## Crystals of four elements compared by transverse speed of sound and Poisson's ratio

This section collects transverse speed of sound and Poisson's ratio for 10 crystals of four elements. The values are results of PBEsol calculations carried out with the unnamed code.

```
crystal	structure	transverse speed of sound (km/s)	Poisson's ratio
HfSi2GeO8	Pm	2.75	0.0848
ZrHfMo2N4	P2/m	4.51	0.2315
HfTi2TaN4	I-4m2	4.18	0.2518
ZrTiNb2N4	I-4m2	4.62	0.2784
In5AsP3N	Imm2	2.43	0.3105
LiInSeS	I2_12_12_1	1.93	0.3192
ScAlIn2O6	P-6m2	3.58	0.3234
SrTaNiAs2	I-4m2	1.87	0.3437
In2Ag2TeSe3	Fmm2	1.54	0.3748
TaGaCd2P4	Pmm2	1.81	0.3859
```

The transverse speed of sound ranges from 1.54 km/s for In2Ag2TeSe3 to 4.62 km/s for ZrTiNb2N4. There is a general tendency for the transverse speed of sound to be lower in crystals whose Poisson's ratio is higher.

Against this trend, ZrTiNb2N4 has a higher Poisson's ratio than HfSi2GeO8 (0.2784 versus 0.0848), and still the transverse speed of sound of ZrTiNb2N4 is higher: 4.62 km/s against 2.75 km/s. The same kind of deviation is seen between ScAlIn2O6 and In5AsP3N. The Poisson's ratio of ScAlIn2O6 is higher than that of In5AsP3N (0.3234 and 0.3105), and yet the transverse speed of sound of ScAlIn2O6 is higher, at 3.58 km/s against 2.43 km/s. LiInSeS and ScAlIn2O6 have nearly the same Poisson's ratio (0.3192 and 0.3234), but their transverse speed of sound differs clearly: 1.93 km/s against 3.58 km/s.